Crystals of space group P3m1: static permittivity and minimum optical phonon frequency

Each row of the table is one of 13 crystals of space group P3m1, and the columns give the static permittivity and minimum optical phonon frequency. All values come from calculations with PBEsol, run in VASP.

| crystal | static relative permittivity | min. optical phonon at Γ (cm⁻¹) |
|---|---|---|
| Mg3Cd3SeS5 | 8.1 | 27.1 |
| CaZn2SeS2 | 9.3 | 28.1 |
| Be3HgSe2S2 | 10.1 | 38.5 |
| Be3CdSeS3 | 8.4 | 49.6 |
| Li2BrCl | 4.8 | 54.5 |
| YAl2GaN4 | 11.4 | 62.4 |
| Al2InP3 | 11.5 | 63.1 |
| YAgSe2 | 15.7 | 63.3 |
| Al5InN6 | 9.4 | 76.8 |
| Sc2GaN3 | 12.6 | 90.5 |
| YAlInN3 | 39.3 | 105.5 |
| YInO3 | 23.5 | 109.8 |
| LaScO3 | 23.6 | 133.7 |

Of all crystals in the table, LaScO3 has the highest minimum optical phonon frequency (133.7 cm⁻¹) and Mg3Cd3SeS5 the lowest (27.1 cm⁻¹). In most cases, a crystal whose static permittivity is higher also has a minimum optical phonon frequency that is higher, although there are exceptions. Compare CaZn2SeS2 with Li2BrCl. Although CaZn2SeS2 has the higher static permittivity (9.3, against 4.8 for Li2BrCl), its minimum optical phonon frequency of 28.1 cm⁻¹ is lower than the 54.5 cm⁻¹ of Li2BrCl. Averaged over the 4 crystals that contain sulfur, the minimum optical phonon frequency is 35.8 cm⁻¹. For the remaining crystals the mean is 84.4 cm⁻¹. Although CaZn2SeS2 and Al5InN6 are almost equal in static permittivity (9.3 against 9.4), the minimum optical phonon frequency of CaZn2SeS2 is 28.1 cm⁻¹ and that of Al5InN6 is 76.8 cm⁻¹.